Crystals of space group P1 that contain carbon: band gaps

In VASP 6.6.1, with PBE, the band gaps were calculated for 14 crystals of space group P1 that contain carbon, and the table reports the results. From the formula alone follows the mean atomic mass, which is therefore not a calculated quantity.

| crystal | mean atomic mass (u) | band gap (eV) |
|---|---|---|
| Al7C6N7 | 18 | 0.59 |
| SiHC | 14 | 1.36 |
| Si5C19 | 15 | 1.13 |
| Ge9Sn5C6 | 66 | 0.00 |
| Si15C7 | 23 | 0.00 |
| Zr2SiC2 | 47 | 0.00 |
| WC | 98 | 0.00 |
| Si4Sn15C | 95 | 0.00 |
| Si32C | 28 | 0.15 |
| MgSi6C6 | 20 | 0.00 |
| H4C6NClO2 | 11 | 3.25 |
| Si5Pb11C4 | 123 | 0.37 |
| SiC7 | 14 | 1.43 |
| H22C6O5 | 5 | 4.64 |

The mean atomic mass and the band gap tend to move in opposite directions: crystals with a higher mean atomic mass mostly show a smaller band gap. With a mean atomic mass of 123 u, Si5Pb11C4 exceeds Si15C7 (23 u) in this respect, yet the band gap of Si5Pb11C4, 0.37 eV, is larger than that of Si15C7, 0.00 eV. The 3 crystals that contain hydrogen have a mean band gap of 3.08 eV, the others one of 0.33 eV.

Usually, PBE gives band gaps that are smaller than those measured.